# Tellurium-doped crystals: calculated gap between filled and empty levels and substitution energy

This table holds the gap between filled and empty levels and substitution energy that I calculated for 7 tellurium-doped crystals. The calculations were done with LDA in VASP.

```
crystal     crystal structure                             defect  gap between filled and empty levels (eV)  substitution energy (eV)
CdSe              zinc blende         Te-doped, cell of 32 atoms                                     0.401                      0.43
MgZnCd4Se6                 Pm         Te-doped, cell of 24 atoms                                     0.625                      0.53
As                          –  Te-doped, sheet, cell of 32 atoms                                     0.000                      0.80
Al3As2P                  Imm2         Te-doped, cell of 30 atoms                                     0.000                      1.34
Mg3SeS2                 P-3m1         Te-doped, cell of 24 atoms                                     1.307                      1.44
Cs4BrCl3                 Pmmm         Te-doped, cell of 32 atoms                                     0.045                      3.68
WS2                  P6_3/mmc         Te-doped, cell of 24 atoms                                     0.016                      6.18
```

I separated the 3 crystals that contain selenium from the rest. Their mean gap between filled and empty levels is 0.778 eV, that of the rest 0.015 eV. No clear connection between the substitution energy and the gap between filled and empty levels shows up in these results. Here every defect is neutral, and the energies count atoms as exchanged with the pure elements.